## The outward shift of the neighbours, gap between filled and empty levels and maximum shift of a host atom of point defects in crystals that contain sulfur

Calculations with PBE in the unnamed code gave the outward shift of the neighbours, gap between filled and empty levels and maximum shift of a host atom of 12 point defects in crystals that contain sulfur. The table below shows the results.

```
crystal	crystal structure	defect	mean outward shift of neighbours (Å)	gap between filled and empty levels (eV)	max. shift of a host atom (Å)
WSeS	–	W vacancy, sheet, cell of 35 atoms	0.0	0.178	0.119
MnZnS2	Cm	Zn-on-Mn antisite, cell of 32 atoms	0.0	1.207	0.040
VS2O8	R3	O vacancy (site 3 of 8), cell of 32 atoms	0.6	0.203	1.408
SnPbTeS	R3m	Te-on-Sn antisite, cell of 28 atoms	0.0	0.082	0.466
Cr2CdS4	spinel	Cr vacancy, cell of 27 atoms	0.2	0.000	0.278
Pb4TeSeS2	P2/m	Pb vacancy (next to 3 S, 2 Se and 1 Te), cell of 31 atoms	0.1	0.000	0.282
CrAl3Cd2S8	R-3m	S vacancy (next to 3 Al and 1 Cd), cell of 27 atoms	-0.2	0.700	1.116
SnPS3	Pc	Sn vacancy (9-fold site), cell of 39 atoms	0.1	0.723	1.023
NbCu3Se3S	R3m	S vacancy, cell of 31 atoms	-0.1	1.170	0.142
Zn4SeS3	Amm2	Zn vacancy (next to 2 S and 2 Se), cell of 47 atoms	-0.1	0.000	0.232
MgZn5S6	Cm	S vacancy (site 1 of 6), cell of 35 atoms	-0.2	1.980	0.560
GeSeS	–	Se-on-S antisite, sheet, cell of 48 atoms	0.0	0.116	0.040
```

The table holds 5 crystals that contain selenium. The mean maximum shift of a host atom is 0.163 Å for these and 0.699 Å for the rest. Knowing the maximum shift of a host atom of a crystal in this table says little about its outward shift of the neighbours.